### Calculated maximum atomic spin moment and band gap for single layers

We look at 7 single layers. Their maximum atomic spin moment and band gap were calculated with HSE06. The code was VASP. Geometry: relaxed with r2SCAN before the calculations shown here.

```
crystal,max. spin moment of an atom (μB),band gap (eV)
MnBrO,3.96,0.000
Cr2I3Br3,3.14,2.313
Cr2I2Br3Cl,3.10,2.587
TiCl3,0.92,2.643
CoI2,2.60,2.690
TiF3,0.93,2.920
Cr2Br3Cl3,3.01,3.358
```

Cr2Br3Cl3 has the largest band gap, at 3.358 eV. MnBrO has the smallest, at 0.000 eV. Band gap and maximum atomic spin moment tend to move in opposite directions. Where the band gap is larger, the maximum atomic spin moment is usually smaller. Compare Cr2Br3Cl3 with TiCl3. Cr2Br3Cl3 has the larger band gap: 3.358 eV against 2.643 eV. Its maximum atomic spin moment is larger, though: 3.01 μB against 0.92 μB. TiCl3 and CoI2 have nearly the same band gap: 2.643 eV and 2.690 eV. Their maximum atomic spin moment differs clearly: 0.92 μB against 2.60 μB.